Density of states near the Fermi level, Poisson's ratio, Fermi velocity and elastic constant C44 for a set of crystals of two elements

I ran RPBE calculations in SIESTA for 12 crystals of two elements. The table gives the resulting density of states near the Fermi level, Poisson's ratio, Fermi velocity and elastic constant C44 for each of them.

| crystal | DOS within 0.2 eV of the Fermi level (states/eV per atom) | Poisson's ratio | mean Fermi velocity (×10⁵ m/s) | C44 (GPa) |
|---|---|---|---|---|
| MgPb3 (P-6m2) | 0.5 | 0.4014 | 10.694 | 5.02 |
| HfN (rock salt) | 0.3 | 0.2597 | 10.640 | 116.18 |
| HfAs (rock salt) | 0.5 | 0.3009 | 8.012 | 29.10 |
| RhW (P4/mmm) | 0.5 | 0.2777 | 7.197 | 183.37 |
| NiSi2 (fluorite) | 0.3 | 0.3467 | 7.060 | 64.91 |
| WS3 (ReO3 type) | 0.7 | 0.3009 | 4.929 | 24.78 |
| ScAl (CsCl type) | 0.4 | 0.2702 | 4.603 | 84.84 |
| WC (zinc blende) | 0.5 | 0.4476 | 4.367 | 21.06 |
| ScAg (CsCl type) | 0.9 | 0.3072 | 4.216 | 46.53 |
| Hf2Co (antifluorite) | 0.8 | 0.3983 | 3.562 | 10.82 |
| CoAg (WC type) | 1.0 | 0.3341 | 3.472 | 31.13 |
| ScCd (CsCl type) | 1.1 | 0.2753 | 3.352 | 56.53 |

The highest Poisson's ratio in the table belongs to WC (0.4476), the lowest to HfN (0.2597). On the whole, elastic constant C44 falls as Poisson's ratio rises in this table, though not in every case. Compare NiSi2 with HfAs: with Poisson's ratio values of 0.3467 and 0.3009, the Poisson's ratio of NiSi2 is higher. Its elastic constant C44, however, is higher, at 64.91 GPa against 29.10 GPa. Another pair that breaks the pattern is RhW and ScAl. Of the two, RhW has the higher Poisson's ratio (0.2777 against 0.2702), but its elastic constant C44 of 183.37 GPa is higher than the 84.84 GPa found for ScAl.